The table below lists the maximum atomic spin moment and maximum gap near the Fermi level of 9 point defects in crystals that contain chromium, all calculated at the HSE06 level with VASP. The calculations start from structures that had been relaxed with r2SCAN.

| crystal | crystal structure | defect | max. spin moment of an atom (μB) | max. gap near the Fermi level (eV) |
|---|---|---|---|---|
| CrBO3 | R-3c | P-doped, cell of 40 atoms | 2.948 | 2.50 |
| NaCrS2 | R-3m | Cr vacancy, cell of 27 atoms | 3.079 | 1.67 |
| MgMnCr4Se8 | F-43m | Cd-doped, cell of 28 atoms | 4.431 | 0.73 |
| Mn2CrO4 | C2/c | Cl-doped, cell of 28 atoms | 4.545 | 1.49 |
| Rb3Cr2Cl9 | P6_3/mmc | Ta-doped, cell of 28 atoms | 3.271 | 2.85 |
| CsRbKCrF6 | F-43m | Cs-on-Rb antisite, cell of 40 atoms | 2.857 | 5.98 |
| Cr2CdSe4 | spinel | Cd-on-Cr antisite, cell of 28 atoms | 3.181 | 0.75 |
| KCrS2 | R-3m | 25% Sr | 3.766 | 1.60 |
| ZrCrO3 | Pnma | 8.33% N | 3.684 | 1.11 |

- There is a general tendency for the maximum gap near the Fermi level to be smaller in those crystals whose maximum atomic spin moment is larger.
- Compare KCrS2 with 25% Sr with the Cd-on-Cr antisite in Cr2CdSe4: the maximum atomic spin moment is larger for KCrS2 with 25% Sr (3.766 μB, against 3.181 μB), whereas the maximum gap near the Fermi level is larger (1.60 eV, against 0.75 eV).
- Likewise, Ta-doped Rb3Cr2Cl9 has a larger maximum atomic spin moment than the Cr vacancy in NaCrS2 (3.271 μB and 3.079 μB respectively), but the maximum gap near the Fermi level of Ta-doped Rb3Cr2Cl9, at 2.85 eV, is larger than that of the Cr vacancy in NaCrS2, at 1.67 eV.
- The maximum atomic spin moment ranges from 2.857 μB for the Cs-on-Rb antisite in CsRbKCrF6 to 4.545 μB for Cl-doped Mn2CrO4.